### Exercise: distance to the site's neighbours and maximum gap near the Fermi level for a set of point defects in crystals that contain magnesium

Here 20 point defects in crystals that contain magnesium are set out with their distance to the site's neighbours and maximum gap near the Fermi level. None of these figures is measured: each was computed with PBEsol in VASP 6.6.1.

| crystal | crystal structure | defect | mean distance to neighbours (Å) | max. gap near the Fermi level (eV) |
|---|---|---|---|---|
| Li2Mg2BiAs | P-4m2 | Cd-doped, cell of 24 atoms | 3.049 | 0.36 |
| MgSe | zinc blende | 3.7% I | 2.913 | 2.48 |
| Li6MgCl8 | Fm-3m | Na-doped, cell of 30 atoms | 2.668 | 5.92 |
| Mg3ZnO4 | Cmmm | 8.33% Sb, −1% biaxial strain in the (001) plane | 2.296 | 1.53 |
| Mg4ZnO5 | R-3m | Cd-doped, cell of 40 atoms | 2.238 | 2.58 |
| MgAl2O4 | Imma | 12.5% F | 2.200 | 3.47 |
| Sr2MgSO6 | Fm-3m | Ag-doped, cell of 40 atoms | 2.191 | 2.14 |
| Mg2ZnO3 | P-3m1 | Ga-doped, cell of 24 atoms | 2.144 | 2.55 |
| Mg3Zn2O5 | C2/m | Cu-doped, cell of 30 atoms | 2.130 | 1.54 |
| Mg4Zn3O7 | R3m | 4.76% N | 2.108 | 1.95 |
| MgSiN2 | Pna2_1 | 12.5% Sb | 2.073 | 2.15 |
| Mg3CdO4 | P4/mmm | Al-doped, −2% biaxial strain in the (001) plane, cell of 32 atoms | 2.064 | 0.80 |
| Mg2GeSnN4 | Pc | 25% Cu | 2.057 | 0.77 |
| MgF2 | P4_2/mnm | Cu-doped, cell of 24 atoms | 2.031 | 4.03 |
| Mg3Zn4O7 | Cm | 14.3% N | 1.995 | 1.13 |
| Mg3ZnSn2O8 | R-3m | Sb-doped, cell of 28 atoms | 1.989 | 0.69 |
| MgTiO3 | R-3 | Al-doped, cell of 40 atoms | 1.954 | 3.47 |
| MgGeN2 | P3m1 | Sb-doped, +2% biaxial strain in the (0001) plane, cell of 36 atoms | 1.938 | 0.22 |
| Mg3Al2O6 | R3m | Ga-doped, cell of 44 atoms | 1.908 | 3.09 |
| MgZn2O3 | Cm | Al-doped, cell of 36 atoms | 1.802 | 1.51 |

The largest distance to the site's neighbours in the table belongs to Cd-doped Li2Mg2BiAs, at 3.049 Å, and the smallest to Al-doped MgZn2O3, at 1.802 Å. Knowing the maximum gap near the Fermi level of a crystal in this table tells us little about its distance to the site's neighbours. Splitting the table, the mean distance to the site's neighbours is 2.078 Å for the 13 crystals that contain oxygen and 2.390 Å for the remaining ones.